Below are 13 films with (010) faces. Their electron affinity and ionisation energy come from r2SCAN calculations carried out in the unnamed code. A relaxation with PBEsol preceded these calculations and fixed the structures.

```json
[
  {"crystal": "HfTiO4(010)", "crystal structure": "Pc", "film": "14.8 Å", "electron affinity (eV)": 4.3, "ionisation energy (eV)": 7.64},
  {"crystal": "Al3InAs4(010)", "crystal structure": "Cm", "film": "4.1 Å", "electron affinity (eV)": 3.6, "ionisation energy (eV)": 5.87},
  {"crystal": "ZnBe2CdTe3Se(010)", "crystal structure": "Cm", "film": "6.2 Å", "electron affinity (eV)": 3.8, "ionisation energy (eV)": 5.75},
  {"crystal": "SrTaNO2(010)", "crystal structure": "Pmc2_1", "film": "23.0 Å", "electron affinity (eV)": 3.9, "ionisation energy (eV)": 5.70},
  {"crystal": "Na2Ag3Cl5(010)", "crystal structure": "C2/m", "film": "5.9 Å", "electron affinity (eV)": 3.0, "ionisation energy (eV)": 5.56},
  {"crystal": "RbCuBr3(010)", "crystal structure": "Pbcn", "film": "12.2 Å", "electron affinity (eV)": 4.8, "ionisation energy (eV)": 5.35},
  {"crystal": "HfMoAs2(010)", "crystal structure": "Imm2", "film": "3.5 Å", "electron affinity (eV)": 5.1, "ionisation energy (eV)": 5.24},
  {"crystal": "ZrTiPb2O6(010)", "crystal structure": "Amm2", "film": "4.0 Å", "electron affinity (eV)": 3.4, "ionisation energy (eV)": 5.19},
  {"crystal": "Ag2Te(010)", "crystal structure": "P2_1/c", "film": "8.8 Å", "electron affinity (eV)": 4.8, "ionisation energy (eV)": 4.88},
  {"crystal": "ScGe2SbTe5(010)", "crystal structure": "Cm", "film": "5.9 Å", "electron affinity (eV)": 3.6, "ionisation energy (eV)": 4.71},
  {"crystal": "SiGe(010)", "crystal structure": "C2/c", "film": "11.8 Å, H-capped", "electron affinity (eV)": 3.4, "ionisation energy (eV)": 4.62},
  {"crystal": "PdSeS(010)", "crystal structure": "Pca2_1", "film": "11.4 Å", "electron affinity (eV)": 4.4, "ionisation energy (eV)": 4.56},
  {"crystal": "Na2PbO2(010)", "crystal structure": "P2_12_12_1", "film": "6.8 Å", "electron affinity (eV)": 2.1, "ionisation energy (eV)": 3.83}
]
```

Sorting the crystals by electron affinity gives no clear pattern in their ionisation energy. HfMoAs2(010) has the largest electron affinity in the table, 5.1 eV, and Na2PbO2(010) the smallest, 2.1 eV.